This table collects change in volume per atom and distance to the site's neighbours for 7 point defects in crystals that contain gallium, each calculated with PBEsol+D3(BJ) in SIESTA.

```
crystal	crystal structure	defect	change in volume (%)	mean distance to neighbours (Å)
GaInSb2	P3m1	25% Te	2.86	2.7426
AlGa2Sb2As	Cmc2_1	25% Te	1.43	2.7237
GaInSe2	Pmn2_1	25% Pb	0.96	2.8873
GaInTeSe	R3m	25% I, −1.5% biaxial strain in the (0001) plane	0.34	2.8344
AlGa3InAs5	Imm2	10% Si	-0.38	2.3957
Ga2AsN	P3m1	25% Ge	-1.01	2.4105
Al3Ga4SbAs6	I-4m2	8.33% C	-4.44	2.0170
```

As a rule, the entries with a larger change in volume per atom are also those with a larger distance to the site's neighbours. Compare GaInSb2 with 25% Te with GaInSe2 with 25% Pb. GaInSb2 with 25% Te has the larger change in volume per atom, 2.86 % against 0.96 %, and still its distance to the site's neighbours of 2.7426 Å is smaller than the 2.8873 Å of GaInSe2 with 25% Pb. Distance to the site's neighbours ranges from 2.0170 Å for Al3Ga4SbAs6 with 8.33% C up to 2.8873 Å for GaInSe2 with 25% Pb. For the 4 entries that contain arsenic, the mean distance to the site's neighbours comes to 2.3867 Å, while the rest come to 2.8214 Å.